The mean nearest-neighbour distances of 9 crystals that contain aluminium follow. They were calculated with GPAW 26.7.0, using PBEsol+D3. The mean atomic mass is not a calculated result. It follows from the formula.

| crystal | mean atomic mass (u) | mean nearest-neighbour distance (Å) |
|---|---|---|
| AlGaInSb3 | 96.1 | 2.67 |
| AlGa3Sb4 | 90.4 | 2.63 |
| Al2TeSe | 65.1 | 2.54 |
| AlGaInAs3 | 72.7 | 2.48 |
| AlGaInP3 | 50.7 | 2.39 |
| AlB2SbP2 | 38.7 | 2.11 |
| CaAlSiH | 24.0 | 2.09 |
| Al2Ga2AsN3 | 38.8 | 2.00 |
| AlGaInN3 | 42.3 | 1.95 |

AlGaInSb3 has the largest mean nearest-neighbour distance in the table, 2.67 Å. AlGaInN3 has the smallest mean nearest-neighbour distance, 1.95 Å. In most cases a higher mean atomic mass goes with a larger mean nearest-neighbour distance. This is a tendency, not a law. Compare AlGaInN3 and AlB2SbP2. The mean atomic mass of AlGaInN3 is higher: 42.3 u against 38.7 u. But its mean nearest-neighbour distance is smaller: 1.95 Å against 2.11 Å.